For 8 crystals of space group F-43m that contain molybdenum, the Fermi velocity and density were calculated with PBEsol in VASP, and the results are collected below. The mean atomic mass in the table is not a result of the calculations but follows directly from the formula.

| crystal | mean Fermi velocity (×10⁵ m/s) | density (g/cm³) | mean atomic mass (u) |
|---|---|---|---|
| CoNi2Mo | 1.9 | 9.85 | 68.1 |
| TaRuWMo | 4.0 | 15.10 | 140.5 |
| TaIrWMo | 3.6 | 17.33 | 163.2 |
| TaRhWMo | 3.2 | 15.05 | 140.9 |
| TiAlWMo | 2.5 | 9.63 | 88.7 |
| NiCuRuMo | 2.2 | 10.33 | 79.8 |
| CoCuAgMo | 1.9 | 10.24 | 81.6 |
| AlCu2Mo | 2.4 | 7.82 | 62.5 |

At 17.33 g/cm³, the density of TaIrWMo is the highest in the table. At the other end stands AlCu2Mo, whose density of 7.82 g/cm³ is the lowest. The mean atomic mass and the density largely go together: a higher mean atomic mass usually comes with a higher density. TiAlWMo and NiCuRuMo provide a counterexample. The mean atomic mass of TiAlWMo is higher (88.7 u against 79.8 u), but the density of TiAlWMo is lower (9.63 g/cm³ against 10.33 g/cm³). Although the atoms of TiAlWMo are heavier, it is the less dense of the two, because they take up more room: 15.29 Å³ per atom against 12.83 Å³ for NiCuRuMo. Since density is the mean atomic mass divided by the volume per atom, the larger volume outweighs the heavier mass. The 3 crystals that contain tantalum have a mean density of 15.83 g/cm³, against 9.57 g/cm³ for the others.